# Computed values of mean nearest-neighbour distance and in-plane Young's modulus for single layers that contain sulfur

The table below lists the mean nearest-neighbour distance and in-plane Young's modulus of 17 single layers that contain sulfur, as calculated with PET-OMAD-S in UPET.

| crystal | mean nearest-neighbour distance (Å) | in-plane Young's modulus (N/m) |
|---|---|---|
| W2SeS3 | 2.42 | 130 |
| WTeS | 2.52 | 117 |
| TaNbW2S8 | 2.42 | 98 |
| NbWS4 | 2.41 | 93 |
| Ga2SeS | 2.40 | 71 |
| HfS2 | 2.53 | 70 |
| Hf3SeS5 | 2.54 | 69 |
| NbWTe3S | 2.58 | 68 |
| ZrS2 | 2.55 | 68 |
| Zr3SeS5 | 2.55 | 66 |
| Ga6TeSe3S2 | 2.42 | 66 |
| Ti3SeS5 | 2.40 | 66 |
| Ga6Te2SeS3 | 2.44 | 64 |
| Cd2SeS | 2.67 | 62 |
| Ga3InTe2SeS | 2.50 | 53 |
| Ga3In3Te3SeS2 | 2.58 | 44 |
| PbPS3 | 2.23 | 15 |

- The highest in-plane Young's modulus in the table is found for W2SeS3, at 130 N/m, and the lowest in-plane Young's modulus for PbPS3, at 15 N/m.
- The in-plane Young's modulus and the mean nearest-neighbour distance appear to vary independently of each other in this set.
- The 5 crystals that contain tungsten have a mean in-plane Young's modulus of 101 N/m, whereas the mean for the others is 60 N/m.